**Computed minimum direct gap and surface energy for films that contain gallium**

This table covers 11 films that contain gallium. Its columns give the minimum direct gap and surface energy, computed with PBE using SIESTA.

```
crystal            crystal structure    film  minimum direct gap (eV)  surface energy (J/m²)
Al4GaP5(100)                   I-4m2   5.8 Å                    0.545                   0.98
BaGa2As2(010)                 P2_1/c  15.2 Å                    0.777                   0.78
GaP(11-20)                  wurtzite   7.8 Å                    1.988                   0.66
AlGa3InAs5(010)                   Cm   6.2 Å                    0.705                   0.63
GaAs(110)                zinc blende  22.4 Å                    0.648                   0.61
Ga2SbAs(11-20)                  P3m1   8.4 Å                    1.194                   0.39
GaSb(10-10)                 wurtzite   3.8 Å                    1.572                   0.35
Ga2SbP(11-20)                   P3m1   4.1 Å                    1.632                   0.34
GaIn4Sb5(010)                     Cm   4.6 Å                    1.438                   0.32
AgGaS2(110)                    I-42d   4.1 Å                    2.822                   0.32
AlGaIn3Sb3N2(010)                 Cm   8.0 Å                    0.398                   0.25
```

Does the minimum direct gap follow the surface energy? In this table, not in any clear way.